# Sheets that contain chlorine, calculated minimum direct gap, mean nearest-neighbour distance and electron affinity

Below are minimum direct gap, mean nearest-neighbour distance and electron affinity of 9 sheets that contain chlorine. All values were calculated in VASP with rev-vdW-DF2.

\begin{tabular}{lrrrr}
\hline
crystal & form & minimum direct gap (eV) & mean nearest-neighbour distance (Å) & electron affinity (eV) \\
\hline
CoIrCl6 & 2 layers & 0.907 & 2.269 & 5.52 \\
CdCl2 & 5 layers & 3.448 & 2.656 & 4.67 \\
SnPbCl2O2 & 2 layers & 2.470 & 2.220 & 5.10 \\
AgPb4ClO4 & single layer & 2.740 & 2.314 & 2.95 \\
ScAlCl6 & 2 layers & 3.753 & 2.359 & 4.38 \\
AlClO & 2 layers & 5.957 & 2.016 & 2.27 \\
PbCl2 & parallel, Cl over a deeper Cl & 3.192 & 2.920 & 4.56 \\
BeCl2 & 3 layers & 6.235 & 2.259 & 1.93 \\
CdSnCl4 & single layer & 3.373 & 2.698 & 3.96 \\
\hline
\end{tabular}

No clear link between electron affinity and mean nearest-neighbour distance appears in these data.